Density, volume per atom and density of states near the Fermi level of crystals that contain nitrogen

The density, volume per atom and density of states near the Fermi level of 14 crystals that contain nitrogen were calculated with r2SCAN+rVV10 in VASP, and the results are collected in the following table. No calculation is needed for the mean atomic mass, which follows from the composition given by the formula. These calculations say nothing about whether all of the crystals can be made, and some exist only on paper.

```
crystal    structure  density (g/cm³)  mean atomic mass (u)  volume per atom (Å³)  DOS within 0.2 eV of the Fermi level (states/eV per atom)
TaMoN         P4/nmm            13.06                 96.97                  12.3                                                        0.2
TaNbN2          Pmmn            11.74                 75.47                  10.7                                                        0.4
TaMo3N4         R-3m            10.62                 65.60                  10.3                                                        0.6
TcN        NiAs type             9.72                 55.50                   9.6                                                        0.6
HfSiN2        P4/mmm             8.86                 58.65                  11.0                                                        0.4
InN          WC type             8.21                 64.41                  13.0                                                        0.1
TiNb3N4         R-3m             7.65                 47.83                  10.4                                                        0.4
ZrN        rock salt             7.27                 52.62                  12.0                                                        0.3
ZrCrN2         P-6m2             6.66                 42.81                  10.7                                                        0.3
GaBAsN          P3m1             5.00                 42.37                  14.1                                                        0.2
InBPN           P3m1             4.78                 42.65                  14.8                                                        0.2
AlB3Sb2N2       P3m1             4.71                 41.37                  14.6                                                        0.2
Al2B2SbN3      P-6m2             3.52                 29.92                  14.1                                                        0.4
AlP2N3          Fmm2             3.34                 21.83                  10.8                                                        0.1
```

TaMoN and AlP2N3 mark the two ends of the density range, at 13.06 g/cm³ and 3.34 g/cm³ respectively. A higher mean atomic mass is, for most entries, accompanied by a higher density.

InN and TcN run counter to this tendency. With 64.41 u, InN has a higher mean atomic mass than TcN with 55.50 u, but a lower density: 8.21 g/cm³ compared with 9.72 g/cm³. Compared with TcN, InN has heavier atoms and yet a lower density. Its atoms take up more room (13.0 Å³ against 9.6 Å³ per atom), and because density equals mean atomic mass over volume per atom, this fully accounts for the result. The mean density is 11.81 g/cm³ for the 3 crystals that contain tantalum and 6.34 g/cm³ for all other crystals in the table.